Values of mean nearest-neighbour distance and surface energy calculated for films that contain nickel

Calculations with r2SCAN, carried out in the unnamed code, provided the mean nearest-neighbour distance and surface energy of the 10 films that contain nickel given in the table.

```
crystal,crystal structure,film,mean nearest-neighbour distance (Å),surface energy (J/m²)
NiIrSn4(101),P4/mmm,3.6 Å,2.671,0.81
YNiBi(110),half-Heusler,9.0 Å,2.662,1.21
Ni3Sn(100),Pmmn,8.4 Å,2.522,1.57
NbAl5Ni2(100),I4/mmm,5.9 Å,2.466,1.90
LuNi2Ge2(100),I4/mmm,6.0 Å,2.408,1.71
NiPdGe2(100),Pmn2_1,8.8 Å,2.376,1.38
NiPtSiGe(010),Pmc2_1,17.9 Å,2.352,1.95
ThNi2P2(100),P4/nmm,4.1 Å,2.347,1.16
NiCu2(110),fluorite,5.6 Å,2.308,1.49
NiAsO4(100),I4_1md,9.3 Å,1.805,0.73
```

No clear relation between the mean nearest-neighbour distance and the surface energy is apparent in this table. The mean nearest-neighbour distance ranges from 1.805 Å for NiAsO4(100) to 2.671 Å for NiIrSn4(101). NiPdGe2(100) and NiPtSiGe(010) have nearly the same mean nearest-neighbour distance (2.376 Å and 2.352 Å), but their surface energies differ clearly (1.38 J/m² and 1.95 J/m²).